# Calculated band gap and Poisson's ratio of crystals that contain chlorine

The band gap and Poisson's ratio given below for 7 crystals that contain chlorine were obtained from LDA calculations performed with SIESTA 5.4.2.

```
crystal      structure  band gap (eV)  Poisson's ratio
Mg4AsBr3Cl2      P-62m          2.168             0.38
TiSnCl6          Fm-3m          1.523             0.38
Pt2NCl           P-4m2          0.000             0.45
YBi3Cl12         Im-3m          1.978             0.33
Li6BrClO2       P4/mmm          4.622             0.19
K2InAgCl6        Fm-3m          0.620             0.41
Ba3SrCl8         Pm-3m          5.290             0.35
```

- In most cases, a crystal whose Poisson's ratio is higher has a band gap that is smaller.
- A comparison of Mg4AsBr3Cl2 and YBi3Cl12 runs against this tendency. Mg4AsBr3Cl2 has the higher Poisson's ratio of the two (0.38 against 0.33), while its band gap (2.168 eV) is larger than that of YBi3Cl12 (1.978 eV).
- Across the table, the Poisson's ratio is highest for Pt2NCl (0.45) and lowest for Li6BrClO2 (0.19).